Here we look at 10 crystals that contain zinc. Their mean nearest-neighbour distance, elastic constant C11 and Debye temperature were calculated with MACE-MPA-0, using MACE 0.3.16, and are given in the table. Calculations like these do not tell us whether all of these crystals can actually be made, and some of them exist only on paper.

```
crystal              mean nearest-neighbour distance (Å)  C11 (GPa)  elastic Debye temperature (K)
Mg2Zn2Te3Se (R3m)                                  2.673         66                          208.2
TiZn2 (cubic Laves)                                2.665        205                          413.5
Ca2Zn3O5 (R3m)                                     2.050        139                          301.2
Zn2GaPN4 (I-4)                                     1.803        244                          598.6
Zn4CdTeS4 (R3m)                                    2.404         81                          257.0
ZnS (wurtzite)                                     2.361        113                          339.2
Ba2ZnHgO4 (P4/mmm)                                 2.198        103                          237.7
Mg2ZnCuO4 (P4mm)                                   2.123        290                          550.9
Zn2Cd2HgS5 (R3m)                                   2.456         83                          225.5
ZnCdGe2O6 (R3)                                     1.949        278                          390.2
```

The largest mean nearest-neighbour distance we found belongs to Mg2Zn2Te3Se, at 2.673 Å. The smallest belongs to Zn2GaPN4, at 1.803 Å. Crystals with a higher elastic constant C11 mostly have a smaller mean nearest-neighbour distance. This does not hold for TiZn2 and Ba2ZnHgO4, though: the elastic constant C11 of TiZn2 is higher (205 GPa compared with 103 GPa), yet its mean nearest-neighbour distance is larger than that of Ba2ZnHgO4 (2.665 Å compared with 2.198 Å).